# Films that contain zinc, calculated ionisation energy and band gap

Listed below are 12 films that contain zinc together with their ionisation energy and band gap. All values were calculated with PBEsol+D3(BJ) using SIESTA. All structures had been relaxed beforehand, with PBEsol.

| crystal | crystal structure | film | ionisation energy (eV) | band gap (eV) |
|---|---|---|---|---|
| ZnSnO3(0001) | R-3 | 4.7 Å | 6.64 | 2.8 |
| InGaZnO4(11-20) | R3m | 8.3 Å | 6.13 | 1.5 |
| Zn4HgS5(11-20) | R3m | 5.8 Å | 5.97 | 2.3 |
| ZnCd3Se4(010) | Cm | 10.5 Å | 5.75 | 1.7 |
| Zn3Hg3Se4S2(100) | – | 11 Å, S at the surface | 5.53 | 1.2 |
| ZnHgSe2(100) | – | 11 Å, Se at the surface | 5.41 | 1.1 |
| MgZnCd3Te5(11-20) | R3m | 9.0 Å | 5.36 | 1.9 |
| ZnCdTe2(11-20) | R3m | 6.6 Å | 5.27 | 1.7 |
| Zn3Hg3Te2Se4(100) | – | 11 Å, Te at the surface | 4.79 | 0.7 |
| ZnSiCS(11-20) | R3m | 8.2 Å | 4.72 | 0.7 |
| Mg3ZnO4(010) | C2/m | 4.5 Å | 3.98 | 0.7 |
| K4ZnAs2(11-20) | R-3m | 11.4 Å | 2.27 | 0.6 |

Crystals with a larger band gap tend to have a higher ionisation energy as well. This does not hold for every pair. MgZnCd3Te5(11-20) has a larger band gap than InGaZnO4(11-20) (1.9 eV against 1.5 eV), but a lower ionisation energy (5.36 eV against 6.13 eV). For ZnSnO3(0001), a band gap of 2.8 eV is calculated, which is the largest in the table. The smallest band gap is that of K4ZnAs2(11-20), 0.6 eV.